## Distance to the site's neighbours, maximum gap near the Fermi level and change in volume per atom for a set of point defects in crystals that contain sulfur

Calculated distance to the site's neighbours, maximum gap near the Fermi level and change in volume per atom are given for 6 point defects in crystals that contain sulfur. The calculations used r2SCAN+rVV10 and were run in the unnamed code.

| crystal | crystal structure | defect | mean distance to neighbours (Å) | max. gap near the Fermi level (eV) | change in volume (%) |
|---|---|---|---|---|---|
| Bi2Te2S | R-3m | As-doped, cell of 35 atoms | 2.79 | 0.468 | -1.84 |
| Ge8Se7S | Pm | Br-doped, cell of 32 atoms | 2.90 | 1.003 | -0.75 |
| CdCuAgSiS4 | I-4 | Au-doped, cell of 32 atoms | 2.50 | 1.152 | -0.75 |
| SnS2 | P6_3mc | 25% Hf | 2.55 | 1.451 | -0.46 |
| InAgS2 | I-42d | Cd-doped, cell of 32 atoms | 2.52 | 0.824 | -0.31 |
| GeSnS3 | P2_1/c | Se-doped, cell of 40 atoms | 2.38 | 1.595 | 0.26 |

In this table the distance to the site's neighbours is largest for Br-doped Ge8Se7S and smallest for Se-doped GeSnS3, with values of 2.90 Å and 2.38 Å. A larger distance to the site's neighbours mostly goes with a smaller change in volume per atom in this set. A counterexample is SnS2 with 25% Hf against Au-doped CdCuAgSiS4: its distance to the site's neighbours is larger (2.55 Å against 2.50 Å), but its change in volume per atom of -0.46 % is larger than the -0.75 % of Au-doped CdCuAgSiS4.